Table of mean nearest-neighbour distance, electron affinity and surface energy for films that contain boron

For each of 15 films that contain boron, the mean nearest-neighbour distance, electron affinity and surface energy were calculated with r2SCAN using VASP and are given in the table below.

```json
[
  {"crystal": "NaBF4(001)", "crystal structure": "Cmcm", "film": "10.3 Å", "mean nearest-neighbour distance (Å)": 1.547, "electron affinity (eV)": 0.89, "surface energy (J/m²)": 0.2},
  {"crystal": "AlBSbN(11-20)", "crystal structure": "P3m1", "film": "6.8 Å", "mean nearest-neighbour distance (Å)": 1.775, "electron affinity (eV)": 3.91, "surface energy (J/m²)": 0.2},
  {"crystal": "AlB3P2N2(010)", "crystal structure": "Cm", "film": "7.6 Å", "mean nearest-neighbour distance (Å)": 1.673, "electron affinity (eV)": 3.92, "surface energy (J/m²)": 0.6},
  {"crystal": "Mg3BN3(110)", "crystal structure": "P4/mmm", "film": "6.5 Å", "mean nearest-neighbour distance (Å)": 1.742, "electron affinity (eV)": 2.98, "surface energy (J/m²)": 0.8},
  {"crystal": "Al2In2BP5(010)", "crystal structure": "Cm", "film": "5.8 Å", "mean nearest-neighbour distance (Å)": 2.220, "electron affinity (eV)": 4.88, "surface energy (J/m²)": 0.8},
  {"crystal": "GaB2As3(100)", "crystal structure": "Imm2", "film": "7.2 Å", "mean nearest-neighbour distance (Å)": 2.109, "electron affinity (eV)": 4.56, "surface energy (J/m²)": 0.9},
  {"crystal": "B3SbAs2(11-20)", "crystal structure": "P3m1", "film": "3.5 Å", "mean nearest-neighbour distance (Å)": 2.011, "electron affinity (eV)": 4.06, "surface energy (J/m²)": 1.0},
  {"crystal": "Al2BAsP2(100)", "crystal structure": "Imm2", "film": "7.3 Å", "mean nearest-neighbour distance (Å)": 2.105, "electron affinity (eV)": 4.54, "surface energy (J/m²)": 1.0},
  {"crystal": "GaBN2(11-20)", "crystal structure": "P3m1", "film": "4.3 Å", "mean nearest-neighbour distance (Å)": 1.583, "electron affinity (eV)": 3.51, "surface energy (J/m²)": 1.2},
  {"crystal": "BSbO4(100)", "crystal structure": "I-4", "film": "9.6 Å", "mean nearest-neighbour distance (Å)": 1.524, "electron affinity (eV)": 3.76, "surface energy (J/m²)": 1.3},
  {"crystal": "BSi2As(110)", "crystal structure": "I-42d", "film": "3.6 Å", "mean nearest-neighbour distance (Å)": 1.991, "electron affinity (eV)": 4.55, "surface energy (J/m²)": 1.3},
  {"crystal": "Al2GaB3N6(10-10)", "crystal structure": "P31m", "film": "4.3 Å", "mean nearest-neighbour distance (Å)": 1.575, "electron affinity (eV)": 2.78, "surface energy (J/m²)": 1.6},
  {"crystal": "B3AsP2(11-20)", "crystal structure": "P3m1", "film": "8.1 Å", "mean nearest-neighbour distance (Å)": 1.942, "electron affinity (eV)": 4.94, "surface energy (J/m²)": 1.9},
  {"crystal": "SrB6(311)", "crystal structure": "Pm-3m", "film": "5.0 Å", "mean nearest-neighbour distance (Å)": 1.834, "electron affinity (eV)": 3.24, "surface energy (J/m²)": 2.3},
  {"crystal": "LiBC(11-20)", "crystal structure": "P6_3/mmc", "film": "4.1 Å", "mean nearest-neighbour distance (Å)": 1.685, "electron affinity (eV)": 3.47, "surface energy (J/m²)": 3.1}
]
```

The electron affinity ranges from 0.89 eV for NaBF4(001) to 4.94 eV for B3AsP2(11-20). Crystals with a larger mean nearest-neighbour distance mostly have a larger electron affinity as well. One exception is Mg3BN3(110) against BSbO4(100): Mg3BN3(110) has the larger mean nearest-neighbour distance (1.742 Å against 1.524 Å), yet its electron affinity is smaller (2.98 eV against 3.76 eV). The mean nearest-neighbour distance of NaBF4(001), 1.547 Å, is close to that of BSbO4(100), 1.524 Å. Their electron affinities differ clearly: 0.89 eV against 3.76 eV. The 5 crystals that contain arsenic have a mean electron affinity of 4.53 eV. The others average 3.33 eV.